Using VASP and PBEsol, the volume per atom and density were calculated for 7 crystals that contain nitrogen, as listed in the table below. The mean atomic mass needs no calculation, since the formula alone fixes it.

| crystal | structure | mean atomic mass (u) | volume per atom (Å³) | density (g/cm³) |
|---|---|---|---|---|
| H4NF | I4/mmm | 6.2 | 4.69 | 2.2 |
| ScAl3N4 | Cmc2_1 | 22.7 | 11.28 | 3.3 |
| Al8B4P9N3 | P1 | 24.2 | 14.94 | 2.7 |
| Al3InN4 | Pm | 31.5 | 11.61 | 4.5 |
| HfSi2N4 | P2/m | 41.5 | 9.75 | 7.1 |
| TaVN2 | P4/mmm | 65.0 | 9.62 | 11.2 |
| CsN | P4/mmm | 73.5 | 23.21 | 5.3 |

Of all the crystals listed, TaVN2 comes out with the highest density (11.2 g/cm³), while H4NF has the lowest (2.2 g/cm³). In general, where the density is higher, the mean atomic mass is higher too, with some exceptions. ScAl3N4 and Al8B4P9N3 go against this: ScAl3N4 has a density of 3.3 g/cm³ and Al8B4P9N3 one of 2.7 g/cm³, but the mean atomic mass is 22.7 u for ScAl3N4 and 24.2 u for Al8B4P9N3, so that of ScAl3N4 is lower. Why is Al8B4P9N3 less dense than ScAl3N4 when its atoms are heavier? Its volume per atom is larger, 14.94 Å³ against 11.28 Å³. Density equals mean atomic mass divided by volume per atom, so the extra room is enough to give Al8B4P9N3 the lower value. Splitting the table helps here: 3 crystals contain aluminium, with a mean density of 3.5 g/cm³, against 6.4 g/cm³ for the others.